Listed are 8 films that contain oxygen with their net spin moment per atom and density of states near the Fermi level, as calculated in GPAW with PW91. The crystal structures had been relaxed with PBEsol beforehand.

| crystal | crystal structure | film | net moment per atom (μB) | DOS within 0.2 eV of the Fermi level (states/eV per atom) |
|---|---|---|---|---|
| V5S2O8(100) | – | 11 Å, S at the surface | 0.3 | 0.452 |
| MoO2(100) | – | 9 Å, O at the surface | 0.5 | 0.722 |
| Mo2SeO3(100) | – | 9 Å, Se at the surface | 0.3 | 0.416 |
| MnO2(001) | rutile | 7.1 Å | 0.8 | 0.519 |
| MgZn2CuO4(010) | – | 11 Å, Cu at the surface | 0.1 | 0.314 |
| VO2(100) | – | 11 Å, O at the surface | 0.3 | 0.446 |
| V5Se2O8(100) | – | 11 Å, Se at the surface | 0.3 | 0.460 |
| Mo2SO3(100) | – | 9 Å, S at the surface | 0.3 | 0.400 |

On the whole, a higher density of states near the Fermi level went with a larger net spin moment per atom in this table. MoO2(100) and MnO2(001) did not fit the tendency. MoO2(100) had the higher density of states near the Fermi level, 0.722 states/eV per atom against 0.519 states/eV per atom, and still the smaller net spin moment per atom, 0.5 μB against 0.8 μB. Of the crystals listed, MoO2(100) had the highest density of states near the Fermi level, 0.722 states/eV per atom, and MgZn2CuO4(010) the lowest density of states near the Fermi level, 0.314 states/eV per atom.